### Calculated minimum optical phonon frequency and mean nearest-neighbour distance for crystals that contain gallium

I ran PBEsol calculations in VASP for 8 crystals that contain gallium and collected their minimum optical phonon frequency and mean nearest-neighbour distance in the table below.

| crystal | structure | min. optical phonon at Γ (cm⁻¹) | mean nearest-neighbour distance (Å) |
|---|---|---|---|
| GaIn3S4 | I-42m | -47.58 | 2.541 |
| GaTlSeS | R3m | 45.74 | 2.680 |
| LaGa3 | Cu3Au type | 52.55 | 3.108 |
| LaGaO3 | cubic perovskite | 64.18 | 2.093 |
| AlGaPN | Cm | 82.82 | 2.053 |
| Sc2GaInN4 | P2/m | 90.93 | 2.211 |
| Al5GaP6 | P31m | 92.30 | 2.363 |
| LiGaSiO4 | C2/m | 100.86 | 1.737 |

Of all entries, LiGaSiO4 comes out with the highest minimum optical phonon frequency (100.86 cm⁻¹). The lowest minimum optical phonon frequency is that of GaIn3S4, at -47.58 cm⁻¹. Sorting by minimum optical phonon frequency roughly reverses the order by mean nearest-neighbour distance, since higher minimum optical phonon frequencies tend to come with smaller mean nearest-neighbour distances.

LaGa3 and GaIn3S4 go against this. LaGa3 has the higher minimum optical phonon frequency of the two, 52.55 cm⁻¹ compared with -47.58 cm⁻¹, but its mean nearest-neighbour distance, 3.108 Å, is larger than the 2.541 Å of GaIn3S4. Likewise, Al5GaP6 does not follow the trend when set against LaGaO3: with 92.30 cm⁻¹ its minimum optical phonon frequency is higher than the 64.18 cm⁻¹ of LaGaO3, and still its mean nearest-neighbour distance is larger (2.363 Å vs. 2.093 Å). Reading the phonon table: any frequency given with a minus sign is really an imaginary one. A structure with such a mode is not stable in this form. I keep in mind that calculations like these say nothing about whether each crystal can be made, and some exist only on paper.